Crystals that contain aluminium: elastic constant C12 and Fermi velocity

The table lists the elastic constant C12 and Fermi velocity of 10 crystals that contain aluminium, all calculated with PBE in SIESTA 5.4.2.

| crystal | C12 (GPa) | mean Fermi velocity (×10⁵ m/s) |
|---|---|---|
| Al2Mo (I4/mmm) | 197.0 | 3.0 |
| CaLiAlAg (F-43m) | 36.2 | 4.7 |
| ZnAlPd (half-Heusler) | 96.1 | 10.3 |
| TiAlRu2 (Heusler) | 149.3 | 3.3 |
| LiAl2Rh (Heusler) | 101.1 | 8.1 |
| Al3Ag (Cu3Au type) | 53.3 | 13.0 |
| Al2FeRh (Heusler) | 127.8 | 3.9 |
| Al2RhOs (Heusler) | 140.9 | 8.0 |
| Mg3Al (Cu3Au type) | 32.4 | 10.3 |
| AlRu2Mo (Heusler) | 204.9 | 2.3 |

The elastic constant C12 and the Fermi velocity mostly move in opposite directions in this table. Compare ZnAlPd and CaLiAlAg. The elastic constant C12 of ZnAlPd is higher, 96.1 GPa against 36.2 GPa, but its Fermi velocity is higher: 10.3 ×10⁵ m/s against 4.7 ×10⁵ m/s.